# Volume per atom and density of crystals of space group Cm

The following values of the volume per atom and density refer to 11 crystals of space group Cm and were obtained from vdW-DF-C09 calculations performed with SIESTA. Unlike the other columns, the mean atomic mass is obtained from the formula alone and not from the calculations.

| crystal | volume per atom (Å³) | density (g/cm³) | mean atomic mass (u) |
|---|---|---|---|
| MgZnCd2Te4 | 32.941 | 5.2 | 103 |
| MgZnCd2Se4 | 26.654 | 4.9 | 79 |
| MgZnCd2S4 | 23.185 | 4.0 | 55 |
| YAl3P4 | 23.124 | 2.6 | 37 |
| Ti2FeTe3Se | 21.851 | 6.7 | 88 |
| Al2In2BP5 | 20.484 | 3.6 | 45 |
| Al3InBP5 | 19.629 | 3.1 | 36 |
| LaNb2AlO8 | 14.258 | 4.7 | 40 |
| YAl3PN3 | 14.145 | 3.6 | 30 |
| Ta3NbN4O4 | 13.458 | 7.8 | 63 |
| AlGaO3 | 10.098 | 4.8 | 29 |

Taken as a whole, the data suggest that a larger volume per atom is usually accompanied by a higher mean atomic mass. One departure from this pattern concerns YAl3P4 and Ta3NbN4O4. The volume per atom of YAl3P4 is larger (23.124 Å³ against 13.458 Å³), while its mean atomic mass is lower (37 u against 63 u). Going down the group in the series MgZnCd2S4 23.185 Å³, MgZnCd2Se4 26.654 Å³, MgZnCd2Te4 32.941 Å³, the volume per atom rises at each step.